**Calculated maximum atomic spin moments of crystals of space group I4/mmm**

The table lists the maximum atomic spin moments of 6 crystals of space group I4/mmm, calculated with AM05 in Quantum ESPRESSO 7.5. Structural relaxation had been carried out separately, with PBEsol. Only the mean atomic mass is taken directly from the formula.

```
crystal        max. spin moment of an atom (μB)  mean atomic mass (u)
BaMn2As2                                  3.070                    79
Ba4TiRuSn2O12                             1.015                    56
La2MnO4                                   2.780                    57
Sr3Ru2O7                                  0.765                    48
Ba2CoCu2Se2O2                             1.802                    72
Ba2MnCu2Se2O2                             3.392                    72
```

The mean atomic mass and the maximum atomic spin moment tend to increase together across the table. The tendency does not hold for BaMn2As2 and Ba2MnCu2Se2O2: the mean atomic mass of BaMn2As2 is higher (79 u against 72 u), but its maximum atomic spin moment, 3.070 μB, is smaller than that of Ba2MnCu2Se2O2, 3.392 μB. The maximum atomic spin moment ranges from 0.765 μB for Sr3Ru2O7 to 3.392 μB for Ba2MnCu2Se2O2.